# Table of density and lattice parameter a for crystals of the CsCl type

For 10 crystals of the CsCl type, the density and lattice parameter a were calculated in UPET 0.3.1 with PET-MAD-S 1.6, and the table collects the results. The mean atomic mass followed directly from the chemical formula.

```
crystal,density (g/cm³),a (Å),mean atomic mass (u)
BaZn,4.995,4.0695,101.4
CaIn,4.568,3.8329,77.4
KCl,2.312,3.7690,37.3
InSi,5.736,3.4586,71.5
InS,5.933,3.4512,73.4
AgCl,5.970,3.4161,71.7
InCu,8.768,3.2326,89.2
AgPt,15.360,3.1995,151.5
GaPt,14.832,3.0950,132.4
VMn,7.513,2.8603,52.9
```

- At the top of the range in lattice parameter a stood BaZn with 4.0695 Å, and at the bottom VMn with 2.8603 Å.
- Where the lattice parameter a was larger, the density was usually lower.
- This did not hold for BaZn and KCl. BaZn had a larger lattice parameter a (4.0695 Å, against 3.7690 Å for KCl), and yet its density was higher: 4.995 g/cm³ against 2.312 g/cm³.
- AgPt and VMn likewise departed from the tendency. With 3.1995 Å, AgPt had a larger lattice parameter a than VMn, which had 2.8603 Å, but the density of AgPt (15.360 g/cm³) was higher than that of VMn (7.513 g/cm³).
- InCu and AgPt had nearly the same lattice parameter a, 3.2326 Å and 3.1995 Å, but clearly different density: 8.768 g/cm³ against 15.360 g/cm³.